## Worked example: density of states near the Fermi level and maximum shift of a host atom of oxygen interstitials in crystals that contain carbon

Consider the 9 oxygen interstitials in crystals that contain carbon in the table below, whose density of states near the Fermi level and maximum shift of a host atom have been obtained from PBE calculations run in VASP 6.6.1.

| crystal | crystal structure | defect | DOS within 0.4 eV of the Fermi level (states/eV per atom) | max. shift of a host atom (Å) |
|---|---|---|---|---|
| Nb2CO | P-6m2 | O interstitial, cell of 37 atoms | 0.14 | 0.24 |
| TaC | I4/mmm | O interstitial, −1.6% biaxial strain in the (001) plane, cell of 33 atoms | 0.30 | 0.34 |
| Hf2SnC | P6_3/mmc | O interstitial, cell of 33 atoms | 0.35 | 0.47 |
| TiTaSi2C4 | P3m1 | O interstitial, cell of 33 atoms | 0.17 | 0.10 |
| Ti2CN | R-3m | O interstitial, cell of 29 atoms | 0.31 | 0.22 |
| Si2GeC | P3m1 | O interstitial, cell of 33 atoms | 0.14 | 0.52 |
| Si2GeSnC2 | P3m1 | O interstitial, cell of 25 atoms | 0.09 | 0.46 |
| LaC2 | I4/mmm | O interstitial, cell of 25 atoms | 0.27 | 0.33 |
| Nb2WCN2 | P3m1 | O interstitial, cell of 25 atoms | 0.19 | 0.68 |

The maximum shift of a host atom does not follow the density of states near the Fermi level in any obvious way here. Averaging the density of states near the Fermi level over the 3 crystals that contain silicon gives 0.13 states/eV per atom, compared with 0.26 states/eV per atom for the rest.